We take 13 crystals that contain tungsten and compare their volume per atom and density, calculated with SevenNet-l3i5+D3(BJ) using SevenNet. The mean atomic mass is not a calculated result. It follows directly from the formula.

```
crystal    structure  mean atomic mass (u)  volume per atom (Å³)  density (g/cm³)
WMoS4            R3m                  68.0                 17.33             6.52
WMoSe2S2          Cm                  83.6                 18.56             7.48
WMoSe2S2          Pm                  83.6                 18.28             7.60
WMoSe4        P2_1/m                  99.3                 20.50             8.04
W3MoSe4S4         Cm                  91.0                 18.47             8.18
W2SeS3          P3m1                  90.5                 17.95             8.37
W2TeS3          P3m1                  98.6                 19.06             8.59
WSeS            P3m1                  98.3                 18.62             8.77
WSeS              Cm                  98.3                 18.59             8.78
WSeS          P6_3mc                  98.3                 18.39             8.88
WTeS          P6_3mc                 114.5                 20.67             9.20
WSe2        P6_3/mmc                 113.9                 19.99             9.47
W2Te3Se         P3m1                 138.2                 23.22             9.88
```

On the whole, the crystals with a higher mean atomic mass are also the ones with a larger volume per atom. Take WSeS (P6_3mc) and WMoSe2S2 (Cm): the mean atomic mass is higher for WSeS (P6_3mc) (98.3 u against 83.6 u), but the volume per atom is smaller (18.39 Å³ against 18.56 Å³). Looking at volume per atom, the range runs from 17.33 Å³ for WMoS4 up to 23.22 Å³ for W2Te3Se. The mean volume per atom is 18.59 Å³ for the 10 crystals that contain sulfur and 21.24 Å³ for all the others.